### Minimum direct gaps of crystals that contain carbon

The minimum direct gaps shown here for 7 crystals that contain carbon were obtained by calculation, with PW91 as the method and SIESTA as the program. The structures used here were not relaxed with the same method. They had been relaxed earlier with PBE. The mean atomic mass comes straight from the formula and is not an outcome of the calculations.

```
crystal   structure  mean atomic mass (u)  minimum direct gap (eV)
NaLiC2           C2                    13                     3.56
SiC3            R3m                    16                     3.15
SiC          P6_3mc                    20                     3.16
Si3Sn2C5         Cm                    38                     1.68
CdHgC2O6        R-3                    43                     2.56
Si2PbC3        Imm2                    50                     0.74
BaTeCNCl     P2_1/m                    65                     2.77
```

Of all the crystals listed, NaLiC2 has the largest minimum direct gap (3.56 eV) and Si2PbC3 the smallest (0.74 eV). On the whole, crystals with a higher mean atomic mass have a smaller minimum direct gap, though there are exceptions. The tendency does not always hold. For BaTeCNCl the mean atomic mass is 65 u, for Si3Sn2C5 it is 38 u. The minimum direct gap of BaTeCNCl is 2.77 eV, which is larger than the 1.68 eV of Si3Sn2C5.